Calculations with PBE in VASP 6.6.1 give the band gap and formation energy of the 8 crystals of space group P2 listed here.

```
crystal,band gap (eV),formation energy (eV/atom)
CrMoSb4,0.0,0.132
ZrHfTiMoSi8,0.0,-0.499
Al2Ga2AsPN2,0.0,-0.399
Hf2WSiO8,0.0,-2.728
AlGa5SbAs5,0.2,-0.324
AlCuW2O8,0.7,-2.042
Hf2TiGeO8,3.0,-2.911
MgHfTa2O8,3.9,-3.057
```

The formation energy ranges from -3.057 eV/atom for MgHfTa2O8 to 0.132 eV/atom for CrMoSb4. The band gap and the formation energy broadly move in opposite directions: where the band gap is larger, the formation energy is mostly lower. The trend does not hold everywhere. Compared with Hf2WSiO8, AlGa5SbAs5 has a larger band gap (0.2 eV against 0.0 eV), but its formation energy is higher (-0.324 eV/atom against -2.728 eV/atom). The 4 crystals that contain oxygen have a mean formation energy of -2.684 eV/atom, compared with -0.273 eV/atom for the others. The band gaps given here come from PBE, which usually gives smaller values than measurement.